## Computed shear modulus, elastic constant C11 and minimum direct gap for crystals of three elements

Below are the shear modulus, elastic constant C11 and minimum direct gap of 8 crystals of three elements, obtained from PBE+D3 calculations in CP2K.

| crystal | shear modulus (GPa) | C11 (GPa) | minimum direct gap (eV) |
|---|---|---|---|
| B4SbAs3 (P-43m) | 112.42 | 239 | 1.205 |
| LuBiO3 (P3m1) | 25.69 | 185 | 1.535 |
| Al3AsP2 (P3m1) | 45.96 | 149 | 2.396 |
| AlInP2 (R3m) | 37.99 | 130 | 1.488 |
| Sn4SeS7 (P3m1) | 20.97 | 118 | 1.238 |
| Ga2SeS (P-6m2) | 23.14 | 100 | 0.904 |
| ZnCdSe2 (P3m1) | 18.83 | 80 | 0.677 |
| LiSbTe2 (R-3m) | 23.15 | 75 | 0.528 |

The smallest minimum direct gap, 0.528 eV, belongs to LiSbTe2, and the largest, 2.396 eV, to Al3AsP2. Crystals with a higher elastic constant C11 tend to have a larger minimum direct gap as well. The trend does not hold for B4SbAs3 relative to Al3AsP2. The elastic constant C11 is higher for B4SbAs3 (239 GPa) than for Al3AsP2 (149 GPa), while the minimum direct gap is smaller for B4SbAs3 (1.205 eV) than for Al3AsP2 (2.396 eV).